**Table of density and volume per atom for crystals of the WC type**

Below are the density and volume per atom of 7 crystals of the WC type. None of these numbers are measured. They come from BLYP+D3(BJ) calculations done in VASP 6.6.1. The mean atomic mass in the table is not a calculated result. It follows directly from the formula.

| crystal | mean atomic mass (u) | density (g/cm³) | volume per atom (Å³) |
|---|---|---|---|
| PbS | 119.6 | 7.4 | 26.8 |
| AlSn | 72.8 | 4.9 | 24.6 |
| ScHf | 111.7 | 8.6 | 21.5 |
| NbTe | 110.3 | 8.7 | 21.0 |
| TaN | 97.5 | 15.0 | 10.8 |
| TiC | 29.9 | 4.8 | 10.4 |
| GaN | 41.9 | 6.8 | 10.2 |

On the whole, the mean atomic mass rises along with the volume per atom: where the volume per atom is larger, the mean atomic mass is usually higher too. AlSn goes against this. Its volume per atom is larger than that of NbTe (24.6 Å³ against 21.0 Å³), yet its mean atomic mass is lower (72.8 u against 110.3 u). Of all the entries, PbS comes out with the largest volume per atom (26.8 Å³) and GaN with the smallest (10.2 Å³).